The table below lists the defect formation energy and maximum gap near the Fermi level of 11 oxygen interstitials, as calculated with r2SCAN in GPAW.

```
crystal    crystal structure                            defect  defect formation energy (eV)  max. gap near the Fermi level (eV)
SiO2                P4_2/mnm  O interstitial, cell of 25 atoms                          5.97                                 6.3
Al2O3                   R-3c  O interstitial, cell of 41 atoms                          9.52                                 5.6
Si3SnO8                 Cmmm  O interstitial, cell of 25 atoms                          3.02                                 4.5
HfO2                  Pca2_1  O interstitial, cell of 25 atoms                          7.67                                 4.2
SiGe3O8                   C2  O interstitial, cell of 25 atoms                          1.98                                 3.7
ZrHf2TiO8              I-42m  O interstitial, cell of 25 atoms                          1.95                                 3.5
SnSiO4                  P2_1  O interstitial, cell of 25 atoms                          1.56                                 2.9
KNbO3                    R3m  O interstitial, cell of 36 atoms                          1.76                                 2.3
NbAlO4                 I-4m2  O interstitial, cell of 31 atoms                          1.34                                 2.0
Zn3CdSeS3               P3m1  O interstitial, cell of 33 atoms                          0.01                                 1.3
Al3BAs2P2               P3m1  O interstitial, cell of 33 atoms                         -2.59                                 0.8
```

Of the crystals in the table, the O interstitial in Al2O3 has the highest defect formation energy, at 9.52 eV, and the O interstitial in Al3BAs2P2 the lowest, at -2.59 eV. On the whole, crystals with a larger maximum gap near the Fermi level also have a higher defect formation energy. The tendency does not hold in every case. Compare the O interstitial in SiO2 and the O interstitial in Al2O3: the former has the larger maximum gap near the Fermi level (6.3 eV against 5.6 eV), but its defect formation energy is lower (5.97 eV against 9.52 eV).